Point defects in crystals that contain phosphorus: distance to the site's neighbours and change in volume per atom

Listed here are 8 point defects in crystals that contain phosphorus with their distance to the site's neighbours and change in volume per atom, all calculated with PET-OMat-S using UPET 0.3.1.

| crystal | crystal structure | defect | mean distance to neighbours (Å) | change in volume (%) |
|---|---|---|---|---|
| Ga2InP3 | P3m1 | Pb-doped, cell of 24 atoms | 2.66 | 3.36 |
| AgP2 | P2_1/c | Sn-doped, cell of 24 atoms | 2.71 | 3.23 |
| AlIn4P5 | R3m | 20% Ge | 2.62 | 3.56 |
| In5Bi2P3 | I-4m2 | 10% Si | 2.53 | −2.24 |
| Li2ZnCdP2 | P-4m2 | 25% Pb | 2.80 | 16.08 |
| Al5GaAs2P4 | P3m1 | 20% Zn | 2.47 | −0.19 |
| GaP | zinc blende | Mg-doped, cell of 32 atoms | 2.49 | 1.21 |
| Al2Ga4As3P3 | P3m1 | Ge-doped, cell of 36 atoms | 2.45 | 0.92 |

The distance to the site's neighbours ranges from 2.45 Å for Ge-doped Al2Ga4As3P3 to 2.80 Å for Li2ZnCdP2 with 25% Pb. The changes in volume per atom and distances to the site's neighbours broadly rise together: crystals with a larger change in volume per atom mostly show a larger distance to the site's neighbours. One departure from the tendency involves AlIn4P5 with 20% Ge and Sn-doped AgP2. Although AlIn4P5 with 20% Ge has the larger change in volume per atom of the two, at 3.56 % against 3.23 %, its distance to the site's neighbours of 2.62 Å is smaller than the 2.71 Å of Sn-doped AgP2. Ge-doped Al2Ga4As3P3 and In5Bi2P3 with 10% Si likewise break the trend. The change in volume per atom of Ge-doped Al2Ga4As3P3 is larger, at 0.92 % compared with −2.24 %, whereas its distance to the site's neighbours is smaller: 2.45 Å against 2.53 Å for In5Bi2P3 with 10% Si. The mean distance to the site's neighbours is 2.52 Å for the 4 crystals that contain gallium and 2.67 Å for the remainder.